# Densities of states near the Fermi level of crystals that contain silicon

Calculated values, PBEsol in FLEUR: densities of states near the Fermi level for 15 crystals that contain silicon, one row per crystal. The crystal structures had been relaxed with PBE before these calculations. Mean atomic masses follow from the formulas alone.

```
crystal                mean atomic mass (u)  DOS within 0.2 eV of the Fermi level (states/eV per atom)
TiSi (I-4m2)                             38                                                       0.41
VSi (Amm2)                               40                                                       0.56
Ti3MoSi3Ge (Pm)                          50                                                       0.63
ZrTiSi2Ge2 (F222)                        57                                                       0.37
TaSiC2 (P-4m2)                           58                                                       0.52
ZrSi (Cmcm)                              60                                                       0.28
LaFe2Si2 (I4/mmm)                        61                                                       0.72
MnAgSi (half-Heusler)                    64                                                       0.24
CoPd3Si3Ge (Pm)                          67                                                       0.30
TaVSiC (R3m)                             68                                                       0.90
Ru2SiGe (Pmn2_1)                         76                                                       0.75
Ni2PtIrSi4 (Pm)                          77                                                       0.29
LaFePtSi2 (I-4m2)                        89                                                       0.57
LaPtSi (I4_1md)                         121                                                       0.66
Pt2Si (P6_3/mmc)                        139                                                       0.41
```

In these crystals the mean atomic mass and the density of states near the Fermi level look unrelated.